We calculate the volumes per atom of 15 crystals of two elements with revPBE+D3, using SIESTA, and collect the values in the table below. The mean atomic mass in the table follows from the formula and is not a calculated result.

| crystal | structure | mean atomic mass (u) | volume per atom (Å³) |
|---|---|---|---|
| LiO | P6_3/mmc | 11.47 | 8.01 |
| Al2O3 | C2/m | 20.39 | 9.45 |
| Ga2O3 | C2/m | 37.49 | 10.92 |
| MgF2 | Pbcn | 20.77 | 11.36 |
| Lu2O3 | P-3m1 | 79.59 | 13.01 |
| Cu2O | Pn-3m | 47.70 | 13.29 |
| BiF3 | P6_3/mmc | 66.49 | 13.53 |
| HgF2 | fluorite | 79.53 | 14.30 |
| La2O3 | P-3m1 | 65.16 | 16.46 |
| ZnS | P6_3mc | 48.72 | 19.64 |
| AlP | zinc blende | 28.98 | 20.45 |
| HgSe | zinc blende | 139.78 | 28.19 |
| AlSb | zinc blende | 74.37 | 29.69 |
| LaBr3 | P6_3/m | 94.66 | 31.05 |
| BaS | rock salt | 84.70 | 33.13 |

The volume per atom ranges from 8.01 Å³ for LiO to 33.13 Å³ for BaS. In general, the volume per atom rises with the mean atomic mass, although not in every case. Lu2O3 departs from this tendency: its mean atomic mass is higher than that of AlP (79.59 u against 28.98 u), yet its volume per atom is smaller (13.01 Å³ against 20.45 Å³). Among the 6 crystals that contain oxygen, the mean volume per atom is 11.86 Å³, against 22.37 Å³ for all other entries.